## Computed densities of states near the Fermi level for crystals that contain aluminium

Calculations with PBE in VASP were carried out for 19 crystals that contain aluminium. The resulting densities of states near the Fermi level are summarized in the table. The crystal structures had previously been relaxed with PBEsol. No calculation is required for the mean atomic mass, which is determined by the formula.

| crystal | structure | mean atomic mass (u) | DOS within 0.2 eV of the Fermi level (states/eV per atom) |
|---|---|---|---|
| Al3Co2Ni2 | R-3m | 45.2 | 1.096 |
| TiAl | Pmmm | 37.4 | 0.953 |
| Al2Mo | I4/mmm | 50.0 | 0.918 |
| CrAlMo | I4mm | 58.3 | 0.881 |
| AlNi2Cu | Pmm2 | 52.0 | 0.541 |
| Hf6Al2CN | C2/m | 115.1 | 0.503 |
| NbAlSiC | P-3m1 | 40.0 | 0.424 |
| NbAlWC | P-3m1 | 78.9 | 0.415 |
| Al3Ni2Cu3 | P4mm | 48.6 | 0.396 |
| Al2Pt | antifluorite | 83.0 | 0.391 |
| LiAl2AuPd4 | R-3m | 85.4 | 0.375 |
| Sr2Al2GaGe | Pmm2 | 61.9 | 0.351 |
| Al5Ag3 | Amm2 | 57.3 | 0.344 |
| Al2Cu | I4/mcm | 39.2 | 0.341 |
| Al2CuRh | P4/mmm | 55.1 | 0.297 |
| MnAl2B6 | C2/m | 19.3 | 0.272 |
| ZnAlIr4B4 | C2/m | 90.4 | 0.213 |
| Al2CuB6 | C2/m | 20.3 | 0.182 |
| Al2Ga3Sb3N2 | Imm2 | 65.6 | 0.152 |

The highest density of states near the Fermi level in the table is found for Al3Co2Ni2 (1.096 states/eV per atom), and the lowest density of states near the Fermi level for Al2Ga3Sb3N2 (0.152 states/eV per atom). Within this set, the density of states near the Fermi level cannot be inferred from the mean atomic mass, as no clear trend connects the two. The density of states near the Fermi level of CrAlMo is 0.881 states/eV per atom, that of Al5Ag3 is 0.344 states/eV per atom, although their mean atomic masses are close, at 58.3 u and 57.3 u.